# Selected films that contain germanium and their calculated mean nearest-neighbour distance and work function

Calculations with PBEsol in GPAW 26.7.0 provided the mean nearest-neighbour distance and work function of the 9 films that contain germanium collected in the following table.

```
crystal,crystal structure,film,mean nearest-neighbour distance (Å),work function (eV)
Ge3Sn3Cl2(10-10),–,"11 Å, H-capped, Cl at the surface",2.4128,5.889
Mn3Ge(111),Cu3Au type,8.3 Å,2.4815,4.713
Ta3Si5Ge(001),–,"13 Å, Si at the surface",2.5765,4.287
TiTaSi2Ge2(110),F222,8.4 Å,2.5416,4.258
CoPtSiGe(110),P4mm,9.3 Å,2.3591,5.011
VMoGe4(100),P2_1/m,12.6 Å,2.5486,4.758
Ni3SiGe2(100),–,"8 Å, Si at the surface",2.3075,4.855
PdGe(010),Pnma,5.3 Å,2.4579,4.558
RuMoGe2(100),P2_1,14.7 Å,2.4659,4.629
```

- In general, the work function tends to be smaller where the mean nearest-neighbour distance is larger.
- VMoGe4(100) and PdGe(010) do not follow the tendency. The mean nearest-neighbour distance is 2.5486 Å for VMoGe4(100) and 2.4579 Å for PdGe(010), so larger for VMoGe4(100), while the work function of VMoGe4(100) (4.758 eV) is larger than that of PdGe(010) (4.558 eV).
- A further exception is found for Ge3Sn3Cl2(10-10) and Ni3SiGe2(100): Ge3Sn3Cl2(10-10) has the larger mean nearest-neighbour distance of the two (2.4128 Å against 2.3075 Å), yet its work function of 5.889 eV is larger than that of Ni3SiGe2(100) (4.855 eV).
- The mean nearest-neighbour distance ranges from 2.3075 Å for Ni3SiGe2(100) to 2.5765 Å for Ta3Si5Ge(001).